The table lists the shear modulus, Debye temperature and minimum direct gap of 6 crystals of space group P2_1/c, all calculated with PBE in the unnamed plane-wave code.

| crystal | shear modulus (GPa) | elastic Debye temperature (K) | minimum direct gap (eV) |
|---|---|---|---|
| TiO2 | 78.3 | 644 | 2.40 |
| ZrO2 | 86.1 | 566 | 3.70 |
| Y2Si2O7 | 62.6 | 559 | 5.04 |
| HfGeO4 | 105.2 | 545 | 2.38 |
| HfO2 | 95.0 | 453 | 4.11 |
| HfSe2O6 | 18.3 | 253 | 4.25 |

The minimum direct gap is largest for Y2Si2O7 and smallest for HfGeO4: 5.04 eV against 2.38 eV. Crystals with a larger minimum direct gap mostly have a lower shear modulus. HfO2 and TiO2 break the tendency. The minimum direct gap is larger for HfO2 (4.11 eV, against 2.40 eV), while the shear modulus is higher for HfO2 (95.0 GPa, against 78.3 GPa).